# A table of minimum direct gap and effective hole mass for crystals that contain tantalum

In this example we look at 8 crystals that contain tantalum. For each of them the table gives the minimum direct gap and effective hole mass, all calculated with PBE using FLEUR.

<table>
<tr><th>crystal</th><th>minimum direct gap (eV)</th><th>hole mass (mₑ)</th></tr>
<tr><td>YTaO4 (Cmmm)</td><td>2.7</td><td>2.42</td></tr>
<tr><td>ScTaO4 (Cmmm)</td><td>2.6</td><td>2.26</td></tr>
<tr><td>TaAgO3 (cubic perovskite)</td><td>2.3</td><td>1.69</td></tr>
<tr><td>TaNbAg2O6 (R3)</td><td>2.1</td><td>1.83</td></tr>
<tr><td>TaAlO4 (Cmmm)</td><td>1.9</td><td>1.72</td></tr>
<tr><td>TaNbAg2O6 (R-3)</td><td>1.6</td><td>1.74</td></tr>
<tr><td>NaLiTa2O4 (P-3m1)</td><td>1.6</td><td>0.69</td></tr>
<tr><td>TaFeSb (half-Heusler)</td><td>1.5</td><td>0.95</td></tr>
</table>

The effective hole mass and the minimum direct gap generally go up together here: where the effective hole mass is larger, the minimum direct gap is usually larger too. We should not expect the rule to hold for every pair. For TaNbAg2O6 (R-3) and TaAgO3, the effective hole mass values are 1.74 mₑ and 1.69 mₑ, so TaNbAg2O6 (R-3) has the larger one, but the minimum direct gap values are 1.6 eV and 2.3 eV, and the minimum direct gap of TaNbAg2O6 (R-3) is smaller. Of all the crystals listed, YTaO4 has the largest minimum direct gap (2.7 eV) and TaFeSb the smallest (1.5 eV).

It is worth remembering that such calculations say nothing about whether each of these crystals can be produced, and a few of them exist only on paper.